For 9 films that contain zinc, the surface energy and mean nearest-neighbour distance below were calculated with SevenNet-l3i5 in SevenNet.

```
crystal,crystal structure,film,surface energy (J/m²),mean nearest-neighbour distance (Å)
ZnGeN2(11-20),P3m1,4.8 Å,1.18,1.8554
MgZnO2(11-20),P3m1,9.8 Å,1.10,1.9518
MgZn3O4(11-20),P3m1,8.1 Å,1.00,1.9473
ZnWO4(001),P2/c,10.0 Å,0.91,1.8767
ZnAl(11-20),R-3m,7.2 Å,0.81,2.7102
Mg2Zn2SeS3(11-20),P3m1,9.9 Å,0.47,2.3729
Zn2CdS3(100),Cmc2_1,17.8 Å,0.35,2.3653
ZnPtAs2(11-20),R3m,6.1 Å,0.21,2.4491
ZnCdHgTe3(010),Imm2,4.5 Å,0.11,2.7062
```

The mean nearest-neighbour distance tends to be smaller where the surface energy is higher. MgZnO2(11-20) runs against this: its surface energy is higher than that of ZnWO4(001) (1.10 J/m² against 0.91 J/m²), but its mean nearest-neighbour distance is larger (1.9518 Å against 1.8767 Å).